### Crystals of four elements: density, volume per atom and band gap

For 11 crystals of four elements, I calculated the density, volume per atom and band gap with TPSSh in VASP. The results are in the table below.

```json
[
  {"crystal": "ZnCu2GeSe4", "structure": "I-4", "density (g/cm³)": 5.5, "volume per atom (Å³)": 21.92, "band gap (eV)": 0.797},
  {"crystal": "CaInAsO", "structure": "P6_3mc", "density (g/cm³)": 4.8, "volume per atom (Å³)": 21.48, "band gap (eV)": 1.421},
  {"crystal": "NaGa2AgTe4", "structure": "I-4", "density (g/cm³)": 4.9, "volume per atom (Å³)": 32.76, "band gap (eV)": 1.442},
  {"crystal": "AlCd2AgSe4", "structure": "I-42m", "density (g/cm³)": 5.2, "volume per atom (Å³)": 27.10, "band gap (eV)": 1.607},
  {"crystal": "AlCd2AgTe4", "structure": "I-42m", "density (g/cm³)": 5.4, "volume per atom (Å³)": 33.24, "band gap (eV)": 1.642},
  {"crystal": "YInCO", "structure": "P6_3mc", "density (g/cm³)": 6.1, "volume per atom (Å³)": 15.67, "band gap (eV)": 1.642},
  {"crystal": "BeCdSi2As4", "structure": "I-4", "density (g/cm³)": 4.6, "volume per atom (Å³)": 21.48, "band gap (eV)": 1.757},
  {"crystal": "Mg2InAgSe4", "structure": "I-42m", "density (g/cm³)": 4.4, "volume per atom (Å³)": 27.47, "band gap (eV)": 1.968},
  {"crystal": "YAlCO", "structure": "P6_3mc", "density (g/cm³)": 4.5, "volume per atom (Å³)": 13.36, "band gap (eV)": 1.998},
  {"crystal": "AlCd2AgS4", "structure": "I-42m", "density (g/cm³)": 4.3, "volume per atom (Å³)": 23.62, "band gap (eV)": 2.167},
  {"crystal": "CaAlAsO", "structure": "P6_3mc", "density (g/cm³)": 3.5, "volume per atom (Å³)": 18.71, "band gap (eV)": 2.804}
]
```

There is a general tendency for the band gap to be smaller where the density is higher. An exception can be seen in YInCO, whose density (6.1 g/cm³) is higher than that of CaInAsO (4.8 g/cm³), while its band gap (1.642 eV) is larger than that of CaInAsO (1.421 eV). Taking separately the 5 crystals that contain aluminium, I find a mean band gap of 2.044 eV, compared with 1.504 eV for the other crystals.